For 14 crystals that contain aluminium, the density and volume per atom were calculated with PBE. The program used was VASP 6.6.1. The table below shows the results. The mean atomic mass in the table is not a result of the calculations. It follows directly from the chemical formula.

| crystal | density (g/cm³) | volume per atom (Å³) | mean atomic mass (u) |
|---|---|---|---|
| Al2NiIrRu (I4mm) | 9.97 | 13.5 | 81 |
| Ti3Al2W3C4 (P3m1) | 8.95 | 12.3 | 66 |
| Al6CoNi5 (P2/m) | 5.92 | 12.0 | 43 |
| AlIn3BiP3 (Amm2) | 5.78 | 24.2 | 84 |
| AlInBiP (Pmm2) | 5.40 | 29.3 | 95 |
| ScAl3In4N8 (Cm) | 5.29 | 13.7 | 44 |
| V4Al2CO (P-3m1) | 5.02 | 11.8 | 36 |
| ScAlGaInN4 (P1) | 4.95 | 13.1 | 39 |
| Al2GaInSb4 (P1) | 4.77 | 31.6 | 91 |
| ZnAl (CsCl type) | 4.69 | 16.3 | 46 |
| Al2In2Sb3P (Pmm2) | 4.64 | 30.4 | 85 |
| AlAgSeS (R3m) | 4.23 | 24.1 | 61 |
| Al2Ga2InAs2P3 (Cm) | 3.99 | 23.0 | 55 |
| Al3GaP2N2 (Cmc2_1) | 3.27 | 15.3 | 30 |

In general, the mean atomic mass is higher where the volume per atom is larger, although there are exceptions. Compare Al3GaP2N2 and Ti3Al2W3C4. Al3GaP2N2 has the larger volume per atom, 15.3 Å³ against 12.3 Å³. Its mean atomic mass, however, is lower: 30 u against 66 u. The tendency also fails for ZnAl and Al2NiIrRu. ZnAl has the larger volume per atom of the two (16.3 Å³ and 13.5 Å³), yet the mean atomic mass of ZnAl, 46 u, is lower than the 81 u of Al2NiIrRu. For the 7 crystals that contain indium, the mean volume per atom is 23.6 Å³, compared with 15.0 Å³ for the others.

Calculations of this kind do not show whether all of these crystals can be made. Some of them exist only on paper.